**The volume per atom and formation energy of crystals that contain lead**

We look at the volume per atom and formation energy of 13 crystals that contain lead. The numbers are calculated, not measured. The method is revTPSS, and the program is VASP. Mean atomic mass needs no calculation of the crystal. The formula fixes it.

```
crystal       structure  mean atomic mass (u)  volume per atom (Å³)  formation energy (eV/atom)
PbAs2O6           P-31m                    50                 12.85                       -1.30
NbAlPb2O6         Fm-3m                    63                 12.13                       -2.16
Sr2PbO4          I4/mmm                    64                 16.59                       -2.04
HfPbO3             P4mm                    87                 14.13                       -2.60
LiPb            WC type                   107                 23.30                       -0.20
SnPbTeS          P4/mmm                   121                 29.61                       -0.33
Ba3PbO            Pm-3m                   127                 32.67                       -1.45
Pb6TeSe3S2           Cm                   139                 29.23                       -0.48
Pb4TeSe2S        P4/mmm                   143                 29.72                       -0.50
Pb2TeSe              Cm                   155                 31.94                       -0.43
PbTe          NiAs type                   167                 34.91                       -0.35
PbTe          rock salt                   167                 34.16                       -0.39
Au2Pb       cubic Laves                   200                 21.03                       -0.05
```

The largest volume per atom in the table is that of PbTe (NiAs type). The smallest is that of NbAlPb2O6. A higher mean atomic mass usually means a larger volume per atom in this table. The link is a tendency, not an exact one. One exception is Au2Pb against Ba3PbO. Au2Pb has the higher mean atomic mass (200 u against 127 u). Yet its volume per atom is smaller: 21.03 Å³ against 32.67 Å³. Among the crystals that contain tellurium, 6 in all, the mean volume per atom is 31.59 Å³. Among the remaining ones it is 18.96 Å³.